I ran PBEsol calculations in the unnamed plane-wave code for 9 antimony-doped crystals that contain oxygen, and the table gives the resulting change in volume per atom and distance to the site's neighbours.

| crystal | crystal structure | defect | change in volume (%) | mean distance to neighbours (Å) |
|---|---|---|---|---|
| MgSnO2 | P2_1/m | Sb-doped, cell of 32 atoms | -1.74 | 2.10 |
| Mg2HfSiO6 | R3 | Sb-doped, cell of 40 atoms | 0.56 | 2.14 |
| MgCdSiSnO6 | R3 | Sb-doped, cell of 40 atoms | 5.20 | 2.30 |
| BeO | P4_2/mnm | Sb-doped, cell of 64 atoms | 4.45 | 2.19 |
| MgHfIn2O6 | P-3m1 | Sb-doped, cell of 40 atoms | 2.10 | 2.33 |
| ZnCdSn2O6 | R3 | Sb-doped, cell of 40 atoms | 1.03 | 2.04 |
| SiO2 | I-42d | Sb-doped, cell of 48 atoms | 2.34 | 1.99 |
| ZrO2 | Pca2_1 | Sb-doped, cell of 48 atoms | 0.66 | 2.21 |
| Sr3SiO | Imma | Sb-doped, cell of 40 atoms | 0.36 | 3.60 |

The distance to the site's neighbours does not follow the change in volume per atom in any recognisable pattern here.